We calculated the lattice parameter a, minimum optical phonon frequency, lattice parameter b and Young's modulus of 19 crystals of space group P2/m that contain nitrogen with PET-MAD-S 1.6 in UPET. The table reports the results.

```
crystal    a (Å)  min. optical phonon at Γ (cm⁻¹)  b (Å)  Young's modulus (GPa)
YInB2N4     5.38                               86   3.52                     96
Sc2InBN4    5.40                             -118   3.37                    149
Hf3Mo3CN5   5.49                             -228   3.11                    227
Ti8CN3      4.97                              131   3.04                    300
HfTiNb2N4   5.37                             -234   3.09                    304
Zr2TiMoN4   5.36                             -187   3.15                    326
ZrHf5N6     5.57                              102   3.21                    328
HfTi2NbN4   5.32                             -130   3.07                    332
YScAl2N4    5.35                              139   3.11                    335
Sc5GaN6     5.46                               79   3.14                    353
ZrTi2N3     5.37                              152   3.10                    364
ScAl2InN4   5.24                              176   3.05                    379
Sc5AlN6     5.42                              174   3.12                    388
TiMo3N4     4.93                             -216   2.87                    416
ScAl2GaN4   5.12                              154   2.97                    424
WMo3N4      4.91                             -231   2.84                    425
ZrMo3N4     5.00                             -240   2.93                    428
ZrWMo2N4    4.99                             -246   2.93                    434
HfNbMo2N4   5.02                             -186   2.95                    446
```

The Young's modulus and the lattice parameter b broadly run in opposite directions. The tendency does not hold for Sc5AlN6 and Ti8CN3. Although the Young's modulus is higher for Sc5AlN6, at 388 GPa compared with 300 GPa, its lattice parameter b of 3.12 Å is larger than the 3.04 Å of Ti8CN3. At 446 GPa, the Young's modulus of HfNbMo2N4 is the highest in the table. At the other end stands YInB2N4, with 96 GPa.

Some frequencies in the table are given as negative values. These values represent imaginary frequencies. They show that the structure is not stable in its present form.